### Computed effective hole mass and mean nearest-neighbour distance of single layers that contain oxygen

The table below lists the effective hole mass and mean nearest-neighbour distance of 9 single layers that contain oxygen. All values were calculated with PBEsol in VASP.

```
crystal,hole mass (mₑ),mean nearest-neighbour distance (Å)
InBCO,0.377,1.8811
Pb2SeSO6,6.329,1.7670
SnO2,3.528,2.1026
Na2O,1.068,2.2915
Hf2SnS3O3,0.356,2.1962
Mn2AsPO6,1.239,1.7355
AlGaO3,4.790,1.8216
HfO2,1.581,2.0858
Hf2SnS5O,0.332,2.3574
```

As a rule, crystals with a larger mean nearest-neighbour distance have a smaller effective hole mass, though the tendency is not strict. Compare SnO2 with InBCO: the mean nearest-neighbour distance of SnO2 is larger (2.1026 Å against 1.8811 Å), while its effective hole mass is larger (3.528 mₑ against 0.377 mₑ). This runs against the tendency. The mean nearest-neighbour distance ranges from 1.7355 Å for Mn2AsPO6 to 2.3574 Å for Hf2SnS5O.